**Crystals of space group C2/m: band gap, formation energy and volume per atom**

VASP was used to calculate band gap, formation energy and volume per atom at the r2SCAN+D3(BJ) level for 11 crystals of space group C2/m, and the table reports the values obtained.

```
crystal     band gap (eV)  formation energy (eV/atom)  volume per atom (Å³)
InCuI4               0.27                       -0.65                  33.5
InCuBr4              0.71                       -0.92                  26.7
Hf2VTe2S4            0.00                       -1.28                  24.9
SbS2                 1.31                       -0.33                  23.8
HfSn3Se2S6           0.83                       -0.81                  23.7
ZrSn2S6              0.97                       -0.96                  23.1
ZrSnS4               0.35                       -1.16                  23.1
InCuCl4              0.91                       -1.09                  22.7
TiPt3Se8             0.00                       -0.61                  21.6
Ti2VTe2S4            0.00                       -1.18                  21.5
AlB3Sb4              0.00                        0.38                  20.0
```

The highest formation energy in the table belongs to AlB3Sb4 (0.38 eV/atom), the lowest to Hf2VTe2S4 (-1.28 eV/atom). In this set of crystals, band gap shows no clear dependence on formation energy. Series with one element varied down a group: InCuCl4 -1.09 eV/atom, InCuBr4 -0.92 eV/atom, InCuI4 -0.65 eV/atom. The formation energy increases at each step.